Computed work function and mean nearest-neighbour distance of films that contain aluminium

The calculations covered 8 films that contain aluminium. They were done in SIESTA with PBE. The table records the work function and mean nearest-neighbour distance for each.

```
crystal	crystal structure	film	work function (eV)	mean nearest-neighbour distance (Å)
BaAl2Pb2(100)	–	9 Å, Pb at the surface	3.157	2.9226
MgAlTlCu(001)	–	7 Å, Tl at the surface	3.711	2.6776
Al2Cu3Sn10(110)	–	8 Å, Al at the surface	3.966	2.6513
AlRu(110)	–	11 Å, Al at the surface	4.532	2.5905
V2ZnAl(110)	P4/mmm	3.7 Å	3.499	2.5427
Ta5Al4Ni6(110)	–	11 Å, Al at the surface	4.022	2.5344
MgAlCuSi(001)	–	7 Å, Si at the surface	3.208	2.4751
AlNi4Si3(100)	–	10 Å, Al at the surface	3.893	2.3093
```

Knowing the work function did not help to predict the mean nearest-neighbour distance here. The two were not clearly related. BaAl2Pb2(100) had the largest mean nearest-neighbour distance in the table, 2.9226 Å. AlNi4Si3(100) had the smallest, 2.3093 Å.